Here we give the distance to the site's neighbours, change in volume per atom, gap between filled and empty levels and substitution energy for 7 germanium-doped crystals that contain carbon. These are calculated values, obtained with r2SCAN in the unnamed plane-wave code.

```
crystal  crystal structure                      defect  mean distance to neighbours (Å)  change in volume (%)  gap between filled and empty levels (eV)  substitution energy (eV)
Si2CN4                Aea2  Ge-doped, cell of 28 atoms                           1.6494                 -2.18                                      3.11                      2.99
CdCN2                 R-3m  Ge-doped, cell of 64 atoms                           1.6728                  1.54                                      2.02                      3.20
CaC2                  C2/m  Ge-doped, cell of 72 atoms                           1.7382                  1.32                                      1.38                      2.61
MgCN2                 R-3m  Ge-doped, cell of 64 atoms                           1.7457                  3.61                                      0.00                      6.77
MnCN2                 R-3m  Ge-doped, cell of 32 atoms                           1.7850                  5.15                                      0.00                      4.86
SiC                    R3m  Ge-doped, cell of 70 atoms                           1.9599                  0.43                                      2.35                      1.38
Sc4C3                I-43d  Ge-doped, cell of 28 atoms                           2.5073                  5.41                                      0.43                      1.21
```

Where the gap between filled and empty levels is larger, the change in volume per atom is usually smaller. Ge-doped Sc4C3 goes against the trend when set beside Ge-doped MgCN2. Its gap between filled and empty levels is larger, 0.43 eV against 0.00 eV, while its change in volume per atom is larger, 5.41 % against 3.61 %.

All defects considered here are neutral. Their energies refer to exchanging atoms with the pure elements.